Minimum direct gap and electron affinity calculated for films with (100) faces

I calculated the minimum direct gap and electron affinity of 12 films with (100) faces with HSE06@PBE, using GPAW, and collected the results in the following table. Before these calculations, all structures had been relaxed with PBE.

```
crystal          crystal structure    film  minimum direct gap (eV)  electron affinity (eV)
GeSnO4(100)                   Cmmm   9.8 Å                     1.95                   7.167
GeO2(100)                   rutile   9.0 Å                     3.60                   6.168
SiGeO4(100)                   Cmmm  12.3 Å                     4.45                   5.001
Ga2O3(100)                    C2/m  12.1 Å                     3.65                   4.751
MgBe2Pb2S5(100)               C2/m  12.9 Å                     2.31                   4.408
AlGa2As3(100)                 Imm2   8.1 Å                     1.97                   3.718
ZnSO4(100)                     I-4  10.0 Å                     6.20                   3.563
YTaO4(100)                    P2_1   5.2 Å                     4.78                   3.234
Ta2O5(100)                    Pmmn   9.7 Å                     4.30                   3.191
Al4N3F3(100)                    C2   8.2 Å                     3.76                   2.209
CsLiBr2(100)                P4/nmm  13.1 Å                     5.34                   1.510
LaClO(100)                  P4/nmm   6.2 Å                     5.81                   0.935
```

- I found that a larger electron affinity usually went together with a smaller minimum direct gap.
- The trend was broken by SiGeO4(100) and AlGa2As3(100): although the electron affinity of SiGeO4(100) (5.001 eV) was larger than that of AlGa2As3(100) (3.718 eV), its minimum direct gap (4.45 eV) was larger than that of AlGa2As3(100) (1.97 eV).
- GeSnO4(100) came out with the largest electron affinity, 7.167 eV, and LaClO(100) with the smallest electron affinity, 0.935 eV.